## Computed maximum atomic spin moment and defect formation energy: point defects in crystals that contain silicon

We calculated the maximum atomic spin moment and defect formation energy for 9 point defects in crystals that contain silicon and collected the results in the table below. The method was r2SCAN, and the program was VASP.

| crystal | crystal structure | defect | max. spin moment of an atom (μB) | defect formation energy (eV) |
|---|---|---|---|---|
| LuScSi2O7 | C2 | Si vacancy, cell of 32 atoms | 0.79 | 15.6 |
| SiGeO4 | P2_1/c | Ge vacancy, cell of 35 atoms | 0.60 | 11.9 |
| HfSiSn2O8 | Immm | Sn vacancy, cell of 23 atoms | 0.50 | 11.4 |
| Ge2SiN4 | Cc | Si vacancy, cell of 27 atoms | 0.56 | 10.1 |
| SnSiO4 | Pc | Sn vacancy, cell of 23 atoms | 0.50 | 10.0 |
| SiGe2Sn3N8 | Pm | Sn vacancy (site 1 of 3), cell of 27 atoms | 0.65 | 7.7 |
| Si5SnC6 | C2 | C interstitial, cell of 37 atoms | 0.43 | 5.7 |
| Zr3Si3N8 | R3 | N vacancy (next to 3 Si), cell of 27 atoms | 0.08 | 5.1 |
| Al2SiO5 | P-1 | Al-on-Si antisite (site 1 of 2), cell of 32 atoms | 0.29 | 2.5 |

Next we compared the maximum atomic spin moment with the defect formation energy. Crystals with a larger maximum atomic spin moment mostly had a higher defect formation energy as well, though not in every case. Not all crystals followed this. Compared with the Sn vacancy in HfSiSn2O8, the Sn vacancy in SiGe2Sn3N8 had a larger maximum atomic spin moment, 0.65 μB against 0.50 μB, and still a lower defect formation energy, 7.7 eV against 11.4 eV.